**Crystals of two elements: density and mean nearest-neighbour distance**

Below are 12 crystals of two elements. For each one the density and mean nearest-neighbour distance were calculated with r2SCAN, using VASP.

```
crystal  structure  density (g/cm³)  mean nearest-neighbour distance (Å)
FeS2          Pa-3              5.1                                 2.18
AlN            R3m              3.3                                 1.89
In3W         Fm-3m             10.4                                 3.01
ZnS       P6_3/mmc              4.1                                 2.28
Ti2P         P-62m              4.8                                 2.52
GeSn          P2/c              6.9                                 2.74
ZrAu2       I4/mmm             14.3                                 2.91
Li2Cd5      P4/mbm              6.6                                 2.94
SnP3          R-3m              4.1                                 2.33
In2O3          R3m              6.8                                 2.13
TaSn      P6_3/mmc              9.1                                 2.74
Nb2S5         Pbam              3.1                                 2.29
```

Of all the crystals, ZrAu2 has the highest density. It is 14.3 g/cm³. At the other end stands Nb2S5, with 3.1 g/cm³. There is a trend. A larger mean nearest-neighbour distance tends to go with a higher density. Not every pair follows the trend. Take SnP3 and In2O3, with a mean nearest-neighbour distance of 2.33 Å and 2.13 Å. The density values are 4.1 g/cm³ and 6.8 g/cm³. So the density of SnP3 is lower, against the trend. Compare ZrAu2 with Li2Cd5. The mean nearest-neighbour distance is almost equal, 2.91 Å and 2.94 Å. But the density is 14.3 g/cm³ for ZrAu2 and 6.6 g/cm³ for Li2Cd5. On average, the density is 4.1 g/cm³ for the crystals that contain sulfur, of which there are 3. It is 7.4 g/cm³ for the rest.